Values of band gaps for crystals of space group P-4m2

Calculations with HSE06, performed in VASP, provide the band gaps of the 11 crystals of space group P-4m2 shown below. The geometries come from an earlier relaxation with r2SCAN. As a quantity determined by the formula, the mean atomic mass is not among the calculated results.

| crystal | band gap (eV) | mean atomic mass (u) |
|---|---|---|
| Li4AlGaRh2 | 0.0 | 41.3 |
| Hf3WO8 | 0.0 | 70.6 |
| WSnS4 | 0.0 | 71.8 |
| Al2TeC | 0.0 | 48.4 |
| MgZnSe2 | 2.9 | 61.9 |
| GaIn7Sb8 | 0.3 | 115.5 |
| Zn4Te3Se | 2.1 | 90.4 |
| Al3CuP2Se2 | 1.9 | 45.5 |
| B2SbAs | 1.4 | 54.6 |
| Si7Sn | 0.8 | 39.4 |
| MgBeSe2 | 3.7 | 47.8 |

A trend linking the band gap to the mean atomic mass cannot be discerned among these values. Separating the 4 crystals that contain selenium from the rest gives mean band gap values of 2.6 eV and 0.4 eV respectively.